### Table of mean nearest-neighbour distance and degree of spin polarisation near the Fermi level for crystals that contain tellurium

Calculations with PBE+D3(BJ), performed in VASP 6.6.1, yield the mean nearest-neighbour distance and degree of spin polarisation near the Fermi level of the 6 crystals that contain tellurium listed below.

| crystal | structure | mean nearest-neighbour distance (Å) | degree of spin polarisation (%) |
|---|---|---|---|
| ReMoTeS3 | P3m1 | 2.451 | 5.79 |
| VReTeS3 | P3m1 | 2.419 | 28.24 |
| V2TeSe2S | P3m1 | 2.468 | 45.35 |
| VMoTe3S | P3m1 | 2.592 | 45.95 |
| Cr4Te3Se | P4mm | 2.513 | 53.59 |
| VWTe2S2 | P3m1 | 2.489 | 56.18 |

Crystals with a higher degree of spin polarisation near the Fermi level tend to have a larger mean nearest-neighbour distance as well. The tendency does not hold for VWTe2S2 and VMoTe3S. With a degree of spin polarisation near the Fermi level of 56.18 %, VWTe2S2 exceeds VMoTe3S (45.95 %), but the mean nearest-neighbour distance of VWTe2S2, 2.489 Å, is smaller than that of VMoTe3S, 2.592 Å. The mean nearest-neighbour distance ranges from 2.419 Å for VReTeS3 to 2.592 Å for VMoTe3S.